Ionisation energy, band gap and electron affinity for a set of films with (001) faces

Below are the ionisation energy, band gap and electron affinity of 11 films with (001) faces. All values come from calculations with PBE0@PBE in GPAW. The crystal structures were relaxed beforehand with PBEsol.

```
crystal	crystal structure	film	ionisation energy (eV)	band gap (eV)	electron affinity (eV)
RbCl(001)	rock salt	16.3 Å	7.5	6.83	0.64
ZrHfO4(001)	P2_1	15.6 Å	6.1	5.17	0.95
RbSO2F(001)	P2_1/m	20.4 Å	7.7	6.44	1.30
Mg2ZnO3(001)	I4/mmm	12.7 Å	6.4	4.78	1.63
AgAsO2(001)	C2	18.9 Å	6.5	4.24	2.24
YNbO4(001)	P2/c	10.5 Å	8.8	6.25	2.53
ZnP2(001)	–	14 Å, P at the surface	5.9	2.90	2.98
Li3AgHN(001)	–	10 Å, Ag at the surface	5.9	2.79	3.15
AgCl(001)	rock salt	5.4 Å	7.2	3.59	3.62
ZnO(001)	rock salt	6.4 Å	6.9	3.23	3.64
SnO2(001)	–	8 Å, Sn at the surface	8.3	2.87	5.39
```

- Of the crystals in the table, RbCl(001) has the largest band gap (6.83 eV) and Li3AgHN(001) has the smallest band gap (2.79 eV).
- There is a general trend in the table. When the electron affinity is larger, the band gap is in most cases smaller.
- An exception can be seen in YNbO4(001) and Mg2ZnO3(001). With an electron affinity of 2.53 eV against 1.63 eV, YNbO4(001) has the larger electron affinity, and still its band gap is larger: 6.25 eV against 4.78 eV for Mg2ZnO3(001).
- AgCl(001) and ZnP2(001) also go against the tendency. The electron affinity of AgCl(001) is larger, 3.62 eV compared with 2.98 eV, but its band gap is larger, with 3.59 eV against 2.90 eV for ZnP2(001).